**Calculated work function and mean nearest-neighbour distance of films with (111) faces**

For 8 films with (111) faces we calculated the work function and mean nearest-neighbour distance with PBEsol in GPAW, and the results are in the table below.

\begin{tabular}{lrrrr}
\hline
crystal & crystal structure & film & work function (eV) & mean nearest-neighbour distance (Å) \\
\hline
LiZn(111) & Fd-3m & 7.0 Å & 2.9 & 2.5400 \\
LaIn3(111) & – & 8 Å, In at the surface & 3.6 & 3.1942 \\
Ge(111) & Pm-3m & 4.6 Å & 3.7 & 2.5528 \\
Nb(111) & bcc & 7.6 Å & 3.8 & 2.6684 \\
YIn3(111) & – & 10 Å, In at the surface & 4.1 & 3.1624 \\
AlIn3Pt2(111) & – & 15 Å, Al at the surface & 4.3 & 2.7046 \\
Cu(111) & – & 8 Å, Cu at the surface & 4.9 & 2.5116 \\
Pd(111) & – & 13 Å, Pd at the surface & 5.4 & 2.7377 \\
\hline
\end{tabular}

In this table the work function and the mean nearest-neighbour distance do not seem to be related in any clear way.